**Point defects in crystals that contain silver: defect formation energy and density of states near the Fermi level**

This page lists the defect formation energy and density of states near the Fermi level of 15 point defects in crystals that contain silver. I calculated all values with r2SCAN in VASP.

| crystal | crystal structure | defect | defect formation energy (eV) | DOS within 0.4 eV of the Fermi level (states/eV per atom) |
|---|---|---|---|---|
| In4AgSbSe8 | R3m | Se vacancy (next to 3 In and 1 Sb), cell of 27 atoms | 1.29 | 0.048 |
| ThAgPO | P4/nmm | F interstitial, cell of 33 atoms | -1.50 | 0.211 |
| AgSbTe2 | R-3m | Te vacancy, cell of 27 atoms | 1.67 | 0.230 |
| Mg4Ag3Au | Im-3m | Mg-on-Au antisite, cell of 64 atoms | 1.12 | 0.271 |
| Cu2Ag10Sn3Sb | Pm | Ag vacancy (site 6 of 10), cell of 31 atoms | 0.32 | 0.275 |
| Cu3Ag | Cu3Au type | Cu vacancy, cell of 31 atoms | 0.93 | 0.291 |
| Li2InAg | F-43m | Li-on-In antisite, cell of 32 atoms | 0.87 | 0.303 |
| Ag2P2O7 | C2/m | O vacancy (site 3 of 3), cell of 32 atoms | 2.58 | 0.305 |
| In3Cu8Ag | R3m | In vacancy (next to 3 Ag, 12 Cu and 1 In), cell of 35 atoms | 1.66 | 0.345 |
| Ag2GeO3 | Pmmn | Ge vacancy, cell of 23 atoms | 7.96 | 0.397 |
| Ca2In8Ag | P4/mmm | Ag vacancy, cell of 43 atoms | 0.33 | 0.422 |
| Ta2Cu3Ag | P3m1 | Cu-on-Ag antisite, cell of 24 atoms | -0.06 | 0.542 |
| CaAg | CsCl type | H interstitial, cell of 33 atoms | -0.30 | 0.589 |
| YMgAg | P-62m | Ag-on-Y antisite, cell of 27 atoms | 1.42 | 0.744 |
| Ni7Ag | Fm-3m | Ag-on-Ni antisite (next to 2 Ag and 10 Ni), cell of 32 atoms | -0.56 | 1.144 |

Of all entries, the Ge vacancy in Ag2GeO3 has the highest defect formation energy, at 7.96 eV, and the F interstitial in ThAgPO has the lowest, at -1.50 eV. Defect formation energy does not follow density of states near the Fermi level in any obvious way in these data. Averaged over the 3 crystals that contain oxygen, the defect formation energy is 3.01 eV, against 0.72 eV for the rest. The defects are neutral, and their energies are for atoms exchanged with the pure elements.